**Table of mean nearest-neighbour distance and minimum direct gap: single layers that contain sulfur**

For 15 single layers that contain sulfur, the following table gives the mean nearest-neighbour distance and minimum direct gap. All values were calculated with PBE, using VASP 6.6.1.

```
crystal        mean nearest-neighbour distance (Å)  minimum direct gap (eV)
BeSiCS                                      1.8996                    1.774
ReWSe2S2                                    2.4417                    0.451
Ga6Se5S                                     2.4481                    1.950
Ge2SeS3                                     2.4542                    0.342
Al6Te3SeS2                                  2.4810                    1.739
Ga6Te3SeS2                                  2.4880                    1.387
Hf2SeS3                                     2.5695                    1.001
GeSnSe3S                                    2.5707                    0.412
ZrHf2Se3S3                                  2.5947                    0.832
InGeBiS4                                    2.6363                    0.674
Sc2TeSeS                                    2.6628                    1.330
GeSn3TeSe2S                                 2.6724                    1.034
Sc4Te2Se3S                                  2.6954                    0.486
BiSb5S9                                     2.7125                    0.837
Sc2Bi2TeSe3S2                               2.7240                    1.329
```

Ordering the crystals by minimum direct gap does not bring any evident order to their mean nearest-neighbour distance. Looking down the column for minimum direct gap, we find the largest value for Ga6Se5S (1.950 eV) and the smallest for Ge2SeS3 (0.342 eV).